**Values of density of states near the Fermi level, Young's modulus and bulk modulus for crystals of four elements**

Here 7 crystals of four elements are listed with density of states near the Fermi level, Young's modulus and bulk modulus. These values were calculated in VASP 6.6.1 with PBEsol.

```
crystal,structure,DOS within 0.2 eV of the Fermi level (states/eV per atom),Young's modulus (GPa),bulk modulus (GPa)
GaIn2As2N,P3m1,0.11,80.8,73.2
Ga2InBi2As,I-4m2,0.13,49.6,45.4
MgHg2AsP,P3m1,0.25,41.0,61.3
MnCdCoSi,P4mm,0.39,202.1,154.3
BaNi2AsP,I4mm,0.75,90.8,78.4
AlNiCuRh,Pmm2,0.85,182.7,195.2
NiRuWMo,Pmm2,0.94,293.4,294.5
```

- The bulk modulus and the density of states near the Fermi level tend to rise together in this table.
- Compare GaIn2As2N with Ga2InBi2As. The bulk modulus of GaIn2As2N is higher: 73.2 GPa against 45.4 GPa. The density of states near the Fermi level of GaIn2As2N is lower: 0.11 states/eV per atom against 0.13 states/eV per atom.
- The 3 crystals that contain nickel have a mean density of states near the Fermi level of 0.85 states/eV per atom. For the others the mean is 0.22 states/eV per atom.